## Computed Poisson's ratio and elastic constant C12 for crystals with the fcc structure

The table gives the Poisson's ratio and elastic constant C12 of 13 crystals with the fcc structure, all of which I computed at the PBE level using Quantum ESPRESSO.

```
crystal  Poisson's ratio  C12 (GPa)
Ir                 0.237     232.66
Sc                 0.308      42.11
Ti                 0.347      95.38
La                 0.246      18.29
Li                 0.321      12.60
Re                 0.287     271.27
Rh                 0.252     182.02
Pb                 0.380      35.98
Mg                 0.321      30.74
Tc                 0.297     231.97
In                 0.460      36.55
Pt                 0.391     219.98
Pm                 0.251      27.94
```

Within this table, the elastic constant C12 and the Poisson's ratio appear to be unrelated. In terms of elastic constant C12, Re (271.27 GPa) and Li (12.60 GPa) mark the two ends of the set.